### Crystals of three elements: effective electron mass and band gap

For 7 crystals of three elements, effective electron mass and band gap were calculated with PBE+D3(BJ) using Quantum ESPRESSO 7.5. The results are tabulated below. The calculations use structures relaxed with PBE.

```
crystal  structure  electron mass (mₑ)  band gap (eV)
Li3NO4        Pnma                1.83            5.4
CsRbCl2     P4/mmm                0.37            4.9
GaPO4       P3_121                0.52            4.5
CsSrBr3         P1                0.37            4.2
K5LiSe3      P-62m                0.30            1.4
MgZn6O7       Imm2                0.17            0.9
GaInP2        P3m1                0.07            0.6
```

Li3NO4 has the largest band gap in the table, 5.4 eV. The smallest band gap, 0.6 eV, belongs to GaInP2. The effective electron mass and the band gap largely follow each other: a larger effective electron mass usually comes with a larger band gap. Against this tendency, GaPO4 has a larger effective electron mass than CsRbCl2 (0.52 mₑ against 0.37 mₑ) and still a smaller band gap (4.5 eV against 4.9 eV).